**How crystals of two elements compare in volume per atom and density**

Calculations with HSE06 in the unnamed plane-wave code supply the volume per atom and density of 13 crystals of two elements, which the following table sets side by side. One column, the mean atomic mass, stands apart: the formula determines it, not the calculations.

| crystal | mean atomic mass (u) | volume per atom (Å³) | density (g/cm³) |
|---|---|---|---|
| LiF (rock salt) | 13.0 | 8.07 | 2.7 |
| MgH2 (fluorite) | 8.8 | 8.82 | 1.7 |
| ZrB2 (P6/mmm) | 37.6 | 10.16 | 6.1 |
| SiC (wurtzite) | 20.0 | 10.29 | 3.2 |
| SiO (CsCl type) | 22.0 | 10.93 | 3.3 |
| GaN (wurtzite) | 41.9 | 11.37 | 6.1 |
| GaB (P4/mmm) | 40.3 | 11.52 | 5.8 |
| Be2Si (antifluorite) | 15.4 | 12.29 | 2.1 |
| WC (zinc blende) | 97.9 | 12.65 | 12.9 |
| GaF (CsCl type) | 44.4 | 15.93 | 4.6 |
| BeTe (rock salt) | 68.3 | 19.32 | 5.9 |
| GaP (zinc blende) | 50.3 | 20.41 | 4.1 |
| AlAs (zinc blende) | 51.0 | 23.02 | 3.7 |

Where the mean atomic mass is higher, the volume per atom tends to be larger too. Compare ZrB2 with Be2Si. The mean atomic mass is higher for ZrB2, 37.6 u against 15.4 u, and still the volume per atom of ZrB2 is smaller: 10.16 Å³ against 12.29 Å³. A further counterexample comes from WC and GaP. WC carries the higher mean atomic mass (97.9 u against 50.3 u), and still its volume per atom comes out smaller, at 12.65 Å³ compared with 20.41 Å³ for GaP. Between LiF, at 8.07 Å³, and AlAs, at 23.02 Å³, lie the volumes per atom of all the other crystals.